### Bulk modulus and Young's modulus calculated for crystals of three elements

The table below lists the bulk modulus and Young's modulus of 10 crystals of three elements, all calculated with MACE-MPA-0 in MACE.

| crystal | structure | bulk modulus (GPa) | Young's modulus (GPa) |
|---|---|---|---|
| Sc5Al3N8 | P-6m2 | 169.77 | 194.92 |
| Si11Ge3C2 | Cm | 72.84 | 98.60 |
| SnPb3S4 | Cmmm | 51.07 | 62.76 |
| AlCuO2 | P6_3/mmc | 168.09 | 193.43 |
| Hf5GeN8 | Pm | 96.95 | 111.83 |
| HfMoC | Pnma | 185.65 | 135.01 |
| AlGa6Sb7 | Imm2 | 49.76 | 65.28 |
| LiLa5Si4 | Amm2 | 52.02 | 66.44 |
| ZrZnSi | P-62m | 115.93 | 149.56 |
| Ta6CN2 | P312 | 295.24 | 292.82 |

The bulk modulus tends to follow the Young's modulus. Crystals whose Young's modulus is higher mostly show a higher bulk modulus, though not in every case. One departure from the rule is found in AlCuO2, whose Young's modulus of 193.43 GPa is higher than the 135.01 GPa of HfMoC, while its bulk modulus of 168.09 GPa is lower than the 185.65 GPa of HfMoC. If we separate the 3 crystals that contain nitrogen from the rest, the mean Young's modulus is 199.86 GPa in the first group and 110.15 GPa in the second. The highest Young's modulus in the table belongs to Ta6CN2 (292.82 GPa), the lowest to SnPb3S4 (62.76 GPa).